# Calculated product of resistivity and mean free path and Drude plasma energy for crystals with the fcc structure

Using FLEUR and LDA, the product of resistivity and mean free path and Drude plasma energy were calculated for 10 crystals with the fcc structure. The results are tabulated below. All calculations start from structures relaxed with PBEsol.

| crystal | resistivity × mean free path (×10⁻¹⁶ Ω m²) | Drude plasma energy (eV) |
|---|---|---|
| Al | 4.933 | 12.58 |
| Ir | 3.658 | 10.77 |
| Rh | 3.216 | 10.24 |
| Pb | 8.035 | 9.41 |
| Ag | 8.325 | 9.21 |
| Pt | 3.445 | 8.91 |
| Co | 4.440 | 7.39 |
| Ni | 3.830 | 7.19 |
| Hf | 5.760 | 6.71 |
| Ti | 5.144 | 6.11 |

Comparing the product of resistivity and mean free path with the Drude plasma energy across the table reveals no consistent pattern. Of all entries, Al shows the highest Drude plasma energy (12.58 eV). At the other end stands Ti, with 6.11 eV.